Crystals that contain antimony compared by mean nearest-neighbour distance and density of states near the Fermi level

The table below gives the calculated mean nearest-neighbour distance and density of states near the Fermi level of 11 crystals that contain antimony, obtained with PBEsol in SIESTA.

```
crystal,mean nearest-neighbour distance (Å),DOS within 0.2 eV of the Fermi level (states/eV per atom)
GaBSbAs (Pmm2),2.2969,0.042
GaIn3Sb4 (R3m),2.7702,0.044
NaZnSb (P4/nmm),2.8933,0.071
Ga3SbN4 (P-43m),2.0317,0.259
In4Bi3Sb (I4mm),3.0874,0.271
Ag5Sb (R32),2.9203,0.295
Sr2Ti2Sb2OF2 (I4/mmm),2.4153,0.396
BSb (CsCl type),2.7582,0.466
VSbC2 (P6_3mc),2.0229,0.562
In2Ni6BiSb (Pmm2),2.5022,0.603
Ni3Sb (Pmmn),2.5561,0.759
```

Ni3Sb has the highest density of states near the Fermi level in the table (0.759 states/eV per atom), and GaBSbAs the lowest density of states near the Fermi level (0.042 states/eV per atom). The values give no clear sign that density of states near the Fermi level and mean nearest-neighbour distance are connected in this set. The mean density of states near the Fermi level is 0.115 states/eV per atom for the 3 crystals that contain gallium and 0.428 states/eV per atom for the others.